All values in this table were calculated with PBE, using Quantum ESPRESSO 7.5. It covers the density of states near the Fermi level and work function of 9 films with (100) faces.

```
crystal	crystal structure	film	DOS within 0.2 eV of the Fermi level (states/eV per atom)	work function (eV)
CaN2(100)	I4/mmm	5.4 Å	0.637	2.6
TiSi(100)	–	10 Å, Si at the surface	0.580	3.0
Al5Bi2Sb3(100)	–	14 Å, Bi at the surface	0.443	4.0
Mg4ZnPd(100)	C2/m	15.2 Å	0.314	3.2
TaW(100)	–	8 Å, Ta at the surface	1.038	4.0
Cs2ZrAsP(100)	Immm	10.3 Å	0.870	2.8
Sn(100)	I4_1/amd	14.8 Å	0.578	4.1
Nb3Ga2(100)	P4/mbm	10.4 Å	0.776	4.2
Al5Co2(100)	C2/m	4.2 Å	0.699	4.4
```

No clear relation between the work function and the density of states near the Fermi level was found in this table. The upper end of the density of states near the Fermi level range was 1.038 states/eV per atom, for TaW(100). The lower end was 0.314 states/eV per atom, for Mg4ZnPd(100).